### Lattice parameter a and band gap of crystals of space group P2_1/c that contain bismuth

The 6 crystals of space group P2_1/c that contain bismuth in the table below were treated with PBE in VASP 6.6.1, and their calculated lattice parameter a and band gap are listed.

```
crystal   a (Å)  band gap (eV)
Pb2Bi2O5   7.32           2.24
Sr2Bi2O5   7.34           2.21
Ba2Bi2O5   7.57           2.13
Ca2Bi2O5   7.28           2.07
CoAgBi4    6.91           0.00
PdBi       5.72           0.00
```

In general, the band gap tends to be larger where the lattice parameter a is larger. The comparison of Ba2Bi2O5 with Pb2Bi2O5 runs counter to this trend. Although Ba2Bi2O5 has the larger lattice parameter a of the two (7.57 Å against 7.32 Å), its band gap is smaller (2.13 eV against 2.24 eV).